This table summarizes calculated values of outward shift of the neighbours, maximum gap near the Fermi level and defect formation energy for 14 gallium vacancies. Each value comes from r2SCAN, as implemented in VASP.

| crystal | crystal structure | defect | mean outward shift of neighbours (Å) | max. gap near the Fermi level (eV) | defect formation energy (eV) |
|---|---|---|---|---|---|
| AlGaO3 | R32 | Ga vacancy, cell of 39 atoms | 0.15 | 3.9 | 9.340 |
| MgScGaO4 | Imma | Ga vacancy, cell of 27 atoms | 0.28 | 3.0 | 9.253 |
| Al3Ga5N8 | P3m1 | Ga vacancy (site 5 of 5), cell of 47 atoms | 0.19 | 1.5 | 7.356 |
| ScGaN2 | Imma | Ga vacancy (site 1 of 2), cell of 31 atoms | 0.11 | 1.3 | 6.160 |
| ZnGaPS | R3m | Ga vacancy, cell of 27 atoms | 0.01 | 1.3 | 4.772 |
| Al3GaAs2P2 | Pm | Ga vacancy, cell of 31 atoms | 0.03 | 1.1 | 4.713 |
| NaGaSe2 | I4/mcm | Ga vacancy, cell of 31 atoms | 0.00 | 1.6 | 4.650 |
| Ga3InAsP3 | Cm | Ga vacancy (site 3 of 3), cell of 31 atoms | −0.12 | 1.5 | 4.627 |
| CsGaS2 | C2/c | Ga vacancy, cell of 31 atoms | −0.08 | 2.1 | 4.580 |
| Ga2NiS4 | – | Ga vacancy, sheet, cell of 27 atoms | −0.22 | 0.5 | 4.093 |
| GaInP2 | R3m | Ga vacancy, cell of 27 atoms | −0.67 | 0.7 | 3.763 |
| Al3GaSbAs3 | R3m | Ga vacancy, cell of 31 atoms | −0.21 | 0.8 | 3.461 |
| Al2GaBAs4 | Pm | Ga vacancy, cell of 31 atoms | −0.19 | 0.5 | 3.354 |
| Ga2Se3 | Cc | Ga vacancy (site 2 of 2), cell of 29 atoms | −0.30 | 1.2 | 1.487 |

In most cases, a crystal with a higher defect formation energy than another also has a larger outward shift of the neighbours. Not every pair follows this pattern. Although the Ga vacancy in Ga2NiS4 has a higher defect formation energy than the Ga vacancy in Al2GaBAs4, 4.093 eV versus 3.354 eV, its outward shift of the neighbours of −0.22 Å is smaller than that of the Ga vacancy in Al2GaBAs4, which is −0.19 Å. Of all entries, the Ga vacancy in AlGaO3 shows the highest defect formation energy and the Ga vacancy in Ga2Se3 the lowest.

Throughout, the defects are neutral, and the energies assume that atoms are exchanged with the pure elements.